**Calculated formation energies for crystals that contain antimony**

Below are the calculated formation energies of 10 crystals that contain antimony. The calculations used PBE as implemented in VASP. The mean atomic mass is not a result of the calculations, but follows directly from the chemical formula.

| crystal | formation energy (eV/atom) | mean atomic mass (u) |
|---|---|---|
| Pt3Sb2Se2 (I2_13) | -0.31 | 141.0 |
| InGe4BiSb2Te10 (Pm) | -0.09 | 118.5 |
| KLuAg8Sb4 (C2/m) | -0.16 | 111.7 |
| HoNi2Sb2 (P4/nmm) | -0.54 | 105.2 |
| FeSb2 (Fmmm) | 0.18 | 99.8 |
| FeSb2 (Pnnm) | -0.03 | 99.8 |
| AlGa4Sb5 (Imm2) | -0.16 | 91.5 |
| Al2In2BiSbP2 (Pm) | -0.08 | 84.5 |
| Cu3Sb (Pmmn) | 0.07 | 78.1 |
| AlBSb2 (P-4m2) | 0.29 | 70.3 |

Of all the entries, AlBSb2 reaches the highest formation energy and HoNi2Sb2 the lowest, with 0.29 eV/atom and -0.54 eV/atom respectively. There is a general tendency for a higher mean atomic mass to go with a lower formation energy. The comparison of FeSb2 (Fmmm) with Al2In2BiSbP2 runs against the tendency: the mean atomic mass of FeSb2 (Fmmm) is higher (99.8 u against 84.5 u), whereas its formation energy is higher (0.18 eV/atom against -0.08 eV/atom).